**Crystals of space group Fm-3m: formation energy, lattice parameter a and density**

The table below lists formation energy, lattice parameter a and density for 7 crystals of space group Fm-3m, calculated with PBEsol+D3(BJ) in SIESTA 5.4.2. The mean atomic mass in the table is not a result of the calculations. It follows directly from the chemical formula.

```
crystal,formation energy (eV/atom),a (Å),mean atomic mass (u),density (g/cm³)
CsInF3,-2.6626,9.26,61,5.10
CsTlF3,-2.4012,9.43,79,6.24
BaSrGe2O6,-2.5143,7.72,47,6.72
Sr6SnPbO2,-1.7870,10.08,88,5.73
Rb2KAsF6,-2.7795,8.94,40,3.71
Cs2NaLaCl6,-2.4474,10.73,64,3.45
Cs2InTlF6,-2.6858,9.33,70,5.71
```

In general, the mean atomic mass is higher where the formation energy is higher. One departure from this concerns BaSrGe2O6 and Cs2InTlF6. Although the formation energy of BaSrGe2O6 is higher, at -2.5143 eV/atom against -2.6858 eV/atom, its mean atomic mass is lower, at 47 u against 70 u. Of all entries, Sr6SnPbO2 has the highest formation energy (-1.7870 eV/atom) and Rb2KAsF6 the lowest (-2.7795 eV/atom).